This entry covers 12 vanadium-doped crystals. Their change in volume per atom, substitution energy and distance to the site's neighbours were calculated with PET-OMAD-S, using UPET 0.3.1.

| crystal | crystal structure | defect | change in volume (%) | substitution energy (eV) | mean distance to neighbours (Å) |
|---|---|---|---|---|---|
| WSi2 | I4/mmm | V-doped, −2.4% biaxial strain in the (001) plane, cell of 27 atoms | -0.2 | -0.460 | 2.56 |
| ZrW2 | cubic Laves | V-doped, cell of 24 atoms | -0.7 | 0.135 | 2.65 |
| Ta2NbAl9 | Fmmm | V-doped, cell of 36 atoms | -0.8 | 0.216 | 2.77 |
| MoN | P6_3/mmc | V-doped, cell of 32 atoms | -0.9 | -1.869 | 2.08 |
| Hf2TiC3 | Cmmm | V-doped, cell of 24 atoms | -1.0 | 1.029 | 2.21 |
| TaNbC2 | P-6m2 | V-doped, cell of 36 atoms | -1.0 | 0.274 | 2.19 |
| NbC | rock salt | V-doped, cell of 32 atoms | -1.2 | 0.600 | 2.17 |
| HfW2 | cubic Laves | V-doped, cell of 24 atoms | -1.2 | 1.697 | 3.13 |
| TaNbCr4 | F-43m | V-doped, cell of 24 atoms | -1.2 | 0.461 | 2.84 |
| Ta2NbN3 | R32 | V-doped, cell of 24 atoms | -1.5 | 0.243 | 2.18 |
| Zr2HfCN2 | P3m1 | V-doped, cell of 24 atoms | -2.0 | 1.985 | 2.23 |
| HfB2 | P6/mmm | V-doped, cell of 24 atoms | -2.5 | 1.254 | 2.44 |

In this table, the substitution energy tends to be lower where the change in volume per atom is larger. Compare V-doped Hf2TiC3 with V-doped Ta2NbN3. The change in volume per atom of V-doped Hf2TiC3 is larger, at -1.0 % versus -1.5 %. Its substitution energy, at 1.029 eV versus 0.243 eV, is higher all the same.

Likewise, V-doped ZrW2 has a larger change in volume per atom than V-doped MoN, at -0.7 % compared with -0.9 %. Its substitution energy of 0.135 eV is nevertheless higher than the -1.869 eV of V-doped MoN. The 4 crystals that contain hafnium have a mean change in volume per atom of -1.7 %. The others have a mean of -0.9 %.

Defect energies refer to neutral defects. The reference for added or removed atoms is the pure elements.